## Crystals of space group P6/mmm that contain mercury: shear modulus, lattice parameter a and elastic constant C12

Listed are 6 crystals of space group P6/mmm that contain mercury together with their shear modulus, lattice parameter a and elastic constant C12. The numbers come from calculations with PBEsol, run in VASP 6.6.1.

| crystal | shear modulus (GPa) | a (Å) | C12 (GPa) |
|---|---|---|---|
| LiHgC12 | 70.00 | 4.2854 | 116 |
| YHg2 | 35.39 | 4.8476 | 71 |
| Hg2Pb | 6.23 | 5.0736 | 61 |
| CaHg2 | 20.60 | 4.9032 | 58 |
| SrHg2 | 16.10 | 4.9747 | 48 |
| NaHg2 | 13.32 | 5.0626 | 34 |

At 70.00 GPa, LiHgC12 tops the table in shear modulus, while Hg2Pb sits at the bottom with 6.23 GPa. The ranking by shear modulus is the exact reverse of the ranking by lattice parameter a for every crystal in the table.